The band gaps of crystals of three elements from calculation

For 13 crystals of three elements, the band gaps given below were calculated with WC in Elk 10.4.9. Before these calculations, the geometries were relaxed with HSE06. The mean atomic mass is independent of the calculations, being determined by the formula.

| crystal | structure | band gap (eV) | mean atomic mass (u) |
|---|---|---|---|
| CaHF | P-43m | 3.60 | 20.03 |
| ScAgO2 | R-3m | 2.11 | 46.21 |
| Cd6SeS5 | P-62m | 0.34 | 76.14 |
| Mg3PN | Pm-3m | 1.74 | 23.58 |
| AlCuS2 | I-42d | 1.65 | 38.66 |
| CaHF | P4/nmm | 2.46 | 20.03 |
| GaCuS2 | I-42d | 0.73 | 49.35 |
| CeSnO4 | P4/mmm | 0.64 | 53.80 |
| SnSeS | I2_12_12_1 | 1.63 | 76.58 |
| CuInS2 | I-42d | 0.00 | 60.62 |
| Mg3AsN | Pm-3m | 1.52 | 32.37 |
| AlInAs2 | P3m1 | 0.47 | 72.91 |
| AlAuS2 | I-42d | 0.72 | 72.02 |

CaHF (P-43m) has the largest band gap in the table, at 3.60 eV, and CuInS2 the smallest, at 0.00 eV. Crystals with a larger band gap tend to have a lower mean atomic mass. The trend does not hold for SnSeS relative to CeSnO4. The band gap is larger for SnSeS (1.63 eV) than for CeSnO4 (0.64 eV), while the mean atomic mass is higher for SnSeS (76.58 u) than for CeSnO4 (53.80 u). Splitting the table into the 6 crystals that contain sulfur and the rest gives a mean band gap of 0.84 eV for the first group and 1.79 eV for the second.